# Calculated densities of states near the Fermi level of crystals that contain vanadium

For this exercise, 11 crystals that contain vanadium were calculated with PBEsol in Quantum ESPRESSO, and the table gives their densities of states near the Fermi level. Before these calculations, the structures were relaxed with a different method, PBE. Keep in mind that the mean atomic mass needs no calculation of this kind, since the formula alone fixes it.

```
crystal   structure  DOS within 0.2 eV of the Fermi level (states/eV per atom)  mean atomic mass (u)
Sr2VMnO6     P4/mmm                                                      0.204                  37.7
Ta3VSi4        Pmm2                                                      0.419                  88.3
Ta3VMoC5        R3m                                                      0.446                  75.0
TiVO4          Cmmm                                                      0.483                  27.1
VMoN2         P-6m2                                                      0.484                  43.7
VMo4           Fmmm                                                      0.554                  86.9
VSiC2        P6_3mc                                                      0.557                  25.8
HfVO4          Cmmm                                                      0.594                  48.9
VRuO4          Cmmm                                                      0.628                  36.0
V2GaN      P6_3/mmc                                                      0.777                  46.4
VPd3         I4/mmm                                                      0.990                  92.6
```

Knowing the mean atomic mass of a crystal here tells us little about its density of states near the Fermi level. The highest density of states near the Fermi level in the table is that of VPd3, at 0.990 states/eV per atom. At the other end stands Sr2VMnO6, with 0.204 states/eV per atom.